## Effective electron mass, effective hole mass and minimum direct gap of crystals of space group Imm2

We list below the effective electron mass, effective hole mass and minimum direct gap of 14 crystals of space group Imm2. None of these numbers is measured: all come from PBEsol calculations run in VASP.

| crystal | electron mass (mₑ) | hole mass (mₑ) | minimum direct gap (eV) |
|---|---|---|---|
| Sc2Al2GaAs5 | 0.893 | 0.399 | 0.981 |
| Al2GaIn2As5 | 0.043 | 0.096 | 0.513 |
| Cd2PbTe2Se | 0.325 | 0.629 | 1.043 |
| LuScAl2O6 | 1.403 | 1.212 | 3.800 |
| Ga2In3P5 | 0.072 | 0.154 | 0.855 |
| Zn3CdHgSe5 | 0.047 | 0.121 | 0.424 |
| Mg5SeS4 | 0.237 | 0.772 | 2.812 |
| Al2GaP2N | 0.215 | 0.316 | 0.767 |
| BaSrPdO3 | 0.442 | 2.099 | 0.613 |
| Zn5SeS4 | 0.151 | 0.361 | 1.756 |
| Mg3Pb5O8 | 0.569 | 2.245 | 2.197 |
| AlGa4As5 | 0.038 | 0.095 | 0.606 |
| GaInBN3 | 0.181 | 0.352 | 1.050 |
| ScAlGaN3 | 0.479 | 0.490 | 1.995 |

On the whole, the effective hole mass is larger where the effective electron mass is larger, although this is a tendency and not a strict rule. Sc2Al2GaAs5 and Mg5SeS4 go against the tendency. Although the effective electron mass of Sc2Al2GaAs5 is larger (0.893 mₑ versus 0.237 mₑ), its effective hole mass is smaller than that of Mg5SeS4 (0.399 mₑ versus 0.772 mₑ).

The mean effective electron mass is 0.925 mₑ for the 3 crystals that contain scandium and 0.211 mₑ for all the others. The effective electron mass is largest for LuScAl2O6, at 1.403 mₑ, and smallest for AlGa4As5, at 0.038 mₑ.